Here are 12 films that contain arsenic with their minimum direct gap and ionisation energy. None of these numbers were measured. They come from WC calculations run in SIESTA. The atom positions and cell shapes come from an earlier relaxation with PBEsol.

```
crystal            crystal structure    film  minimum direct gap (eV)  ionisation energy (eV)
Al4GaAs2P3(11-20)                R3m   3.9 Å                    2.141                   5.670
AlGaSbAs(11-20)                 P3m1   4.2 Å                    1.655                   5.285
GaIn4As5(11-20)                  R3m   4.2 Å                    1.856                   5.136
Al3Ga2InAs6(010)                  Cm  12.2 Å                    1.307                   5.080
InAs(10-10)                 wurtzite   3.7 Å                    1.593                   5.062
In3SbAsP(010)                     Cm   4.4 Å                    1.626                   5.007
GaAgAsBr(010)                     Cc   8.3 Å                    1.268                   4.960
AlIn2As3(010)                   Imm2   6.3 Å                    0.901                   4.951
GaIn2SbAs2(11-20)               P3m1   6.5 Å                    0.539                   4.843
AlGa2Sb2As(010)                 Imm2   4.2 Å                    1.159                   4.838
BaCdAsF(100)                  P4/nmm  10.9 Å                    1.083                   3.444
BaCa2As2(100)                 Cmc2_1   4.6 Å                    1.178                   2.639
```

Al4GaAs2P3(11-20) has the largest minimum direct gap in the table, at 2.141 eV. GaIn2SbAs2(11-20) has the smallest, at 0.539 eV. In most cases, the crystal with the higher ionisation energy also has the larger minimum direct gap. The tendency does not hold for AlIn2As3(010) and BaCa2As2(100). With 4.951 eV against 2.639 eV, AlIn2As3(010) has the higher ionisation energy, but with 0.901 eV against 1.178 eV, its minimum direct gap is smaller. Al3Ga2InAs6(010) and In3SbAsP(010) also go against the trend. Al3Ga2InAs6(010) has the higher ionisation energy, 5.080 eV against 5.007 eV. Yet its minimum direct gap is smaller, at 1.307 eV against 1.626 eV.